We report the Young's modulus and density of 10 crystals of two elements. All values were computed with PET-MAD-S 1.6+D3(BJ) in UPET 0.3.1.

| crystal | structure | Young's modulus (GPa) | density (g/cm³) |
|---|---|---|---|
| TiSe5 | Cmcm | 35.4 | 5.1 |
| InTe | P-6m2 | 35.8 | 5.7 |
| GeC | zinc blende | 358.7 | 6.0 |
| AlP | R-3m | 102.0 | 2.3 |
| HfO2 | P4_2/nmc | 188.6 | 10.6 |
| CdTe | zinc blende | 29.4 | 5.8 |
| AuCl | P4_2/ncm | 11.4 | 7.8 |
| ZnTe | R3m | 62.1 | 5.7 |
| ZnS | zinc blende | 90.0 | 4.2 |
| CdSe | zinc blende | 39.9 | 5.6 |

The Young's modulus and the density show no clear relation in this table. HfO2 has the highest density in the table, at 10.6 g/cm³. AlP has the lowest, at 2.3 g/cm³.